The substitution energy and density of states near the Fermi level given here for 16 phosphorus-doped crystals are results of PBEsol calculations run in Quantum ESPRESSO.

| crystal | crystal structure | defect | substitution energy (eV) | DOS within 0.4 eV of the Fermi level (states/eV per atom) |
|---|---|---|---|---|
| Si4GeC3 | P-43m | P-doped, cell of 32 atoms | -2.53 | 0.05 |
| NbC | I4/mmm | P-doped, +1.6% biaxial strain in the (001) plane, cell of 32 atoms | 0.79 | 0.35 |
| Sc3ZrN4 | Pm-3m | P-doped, cell of 32 atoms | 3.23 | 0.16 |
| SiSn | P3m1 | P-doped, cell of 24 atoms | 0.04 | 0.24 |
| Ni2B | I4/mcm | P-doped, cell of 24 atoms | -0.16 | 0.56 |
| Ga3Sb2As | P3m1 | P-doped, cell of 24 atoms | -0.40 | 0.05 |
| FeNiAs4 | R-3m | P-doped, cell of 24 atoms | -0.07 | 0.57 |
| Hf5C2N3 | R-3m | P-doped, cell of 30 atoms | 3.05 | 0.24 |
| Hf8N5 | P-4m2 | P-doped, cell of 26 atoms | 3.19 | 0.46 |
| NiSe2 | Pa-3 | P-doped, cell of 24 atoms | -0.04 | 0.59 |
| WMoC | I-4m2 | P-doped, cell of 30 atoms | 2.16 | 0.44 |
| TiAl2Mo3C2 | P3m1 | P-doped, cell of 32 atoms | 1.49 | 0.48 |
| WMo3C4 | P-6m2 | P-doped, cell of 24 atoms | 0.36 | 0.20 |
| BaRh2As2 | I4/mmm | P-doped, cell of 25 atoms | -0.54 | 0.65 |
| Si7C | P-43m | P-doped, cell of 32 atoms | 0.14 | 0.13 |
| SiGeSn | P-3m1 | P-doped, cell of 24 atoms | 0.31 | 0.16 |

Although P-doped Sc3ZrN4 and P-doped Hf8N5 are close in substitution energy (3.23 eV against 3.19 eV), their densities of states near the Fermi level are 0.16 states/eV per atom and 0.46 states/eV per atom. No clear trend links the substitution energy to the density of states near the Fermi level here.

Every defect carries no charge. The reference for exchanged atoms is the pure elements.